Calculated density of states near the Fermi level, distance to the site's neighbours and change in volume per atom for point defects in crystals that contain carbon

The table below lists the density of states near the Fermi level, distance to the site's neighbours and change in volume per atom of 8 point defects in crystals that contain carbon, calculated with r2SCAN+D3(BJ)-ATM in the unnamed plane-wave code.

```json
[
  {"crystal": "Si3Ge2C", "crystal structure": "Cm", "defect": "Al-doped, cell of 36 atoms", "DOS within 0.4 eV of the Fermi level (states/eV per atom)": 0.06, "mean distance to neighbours (Å)": 2.01, "change in volume (%)": 0.179},
  {"crystal": "Si3C", "crystal structure": "Imm2", "defect": "1.85% B", "DOS within 0.4 eV of the Fermi level (states/eV per atom)": 0.10, "mean distance to neighbours (Å)": 1.73, "change in volume (%)": -1.342},
  {"crystal": "TaSiC2", "crystal structure": "P3m1", "defect": "Al-doped, cell of 32 atoms", "DOS within 0.4 eV of the Fermi level (states/eV per atom)": 0.18, "mean distance to neighbours (Å)": 2.02, "change in volume (%)": 0.947},
  {"crystal": "WSiC2", "crystal structure": "P3m1", "defect": "8.33% Sc", "DOS within 0.4 eV of the Fermi level (states/eV per atom)": 0.31, "mean distance to neighbours (Å)": 2.15, "change in volume (%)": 0.968},
  {"crystal": "Ti3Ta3Al2C4", "crystal structure": "P3m1", "defect": "16.7% Ag", "DOS within 0.4 eV of the Fermi level (states/eV per atom)": 0.33, "mean distance to neighbours (Å)": 2.43, "change in volume (%)": 0.867},
  {"crystal": "Zr5Ga2C3", "crystal structure": "R-3m", "defect": "Zn-doped, cell of 30 atoms", "DOS within 0.4 eV of the Fermi level (states/eV per atom)": 0.33, "mean distance to neighbours (Å)": 3.17, "change in volume (%)": 0.108},
  {"crystal": "Ti2CN", "crystal structure": "C2/m", "defect": "25% O", "DOS within 0.4 eV of the Fermi level (states/eV per atom)": 0.35, "mean distance to neighbours (Å)": 2.19, "change in volume (%)": 0.358},
  {"crystal": "NbC", "crystal structure": "rock salt", "defect": "S-doped, cell of 54 atoms", "DOS within 0.4 eV of the Fermi level (states/eV per atom)": 0.36, "mean distance to neighbours (Å)": 2.45, "change in volume (%)": 1.681}
]
```

Of the crystals in the table, S-doped NbC has the highest density of states near the Fermi level (0.36 states/eV per atom) and Al-doped Si3Ge2C the lowest density of states near the Fermi level (0.06 states/eV per atom). If the crystals are compared in pairs, the one with the higher density of states near the Fermi level usually also has the larger distance to the site's neighbours. The trend does not hold everywhere. Compare Ti2CN with 25% O and Zn-doped Zr5Ga2C3, with a density of states near the Fermi level of 0.35 states/eV per atom and 0.33 states/eV per atom respectively. Although Ti2CN with 25% O has the higher density of states near the Fermi level, its distance to the site's neighbours of 2.19 Å is smaller than the 3.17 Å found for Zn-doped Zr5Ga2C3. Of the crystals in the table, 4 contain silicon. Their mean density of states near the Fermi level is 0.16 states/eV per atom, whereas that of the rest is 0.34 states/eV per atom.